Calculated mean nearest-neighbour distance and band gap of sheets that contain platinum

This table contains mean nearest-neighbour distance and band gap of 11 sheets that contain platinum. The values come from PBEsol calculations run in VASP.

```json
[
  {"crystal": "Pt2WSe6", "mean nearest-neighbour distance (Å)": 2.5072, "band gap (eV)": 0.0},
  {"crystal": "NbPtSe2S2", "mean nearest-neighbour distance (Å)": 2.4518, "band gap (eV)": 0.0},
  {"crystal": "Pt2WTe6", "mean nearest-neighbour distance (Å)": 2.6961, "band gap (eV)": 0.0},
  {"crystal": "TiPtTe3S", "mean nearest-neighbour distance (Å)": 2.5307, "band gap (eV)": 0.0},
  {"crystal": "Pt3Se5S", "mean nearest-neighbour distance (Å)": 2.4493, "band gap (eV)": 1.5},
  {"crystal": "ZrTiPt2Te4Se4", "mean nearest-neighbour distance (Å)": 2.5601, "band gap (eV)": 0.2},
  {"crystal": "Pt3Te2Se4", "mean nearest-neighbour distance (Å)": 2.5356, "band gap (eV)": 1.1},
  {"crystal": "Ti2Pt2Te3SeS4", "mean nearest-neighbour distance (Å)": 2.4352, "band gap (eV)": 0.0},
  {"crystal": "Pt2WS6", "mean nearest-neighbour distance (Å)": 2.3838, "band gap (eV)": 0.0},
  {"crystal": "Pt6TeSe10S", "mean nearest-neighbour distance (Å)": 2.4785, "band gap (eV)": 1.2},
  {"crystal": "HfPtSe4", "mean nearest-neighbour distance (Å)": 2.5541, "band gap (eV)": 0.2}
]
```

Of all entries, Pt2WTe6 shows the largest mean nearest-neighbour distance (2.6961 Å) and Pt2WS6 the smallest (2.3838 Å). Within this set, band gap does not follow mean nearest-neighbour distance in any clear way. The mean nearest-neighbour distance of NbPtSe2S2 (2.4518 Å) is close to that of Pt3Se5S (2.4493 Å), while their band gaps are 0.0 eV and 1.5 eV.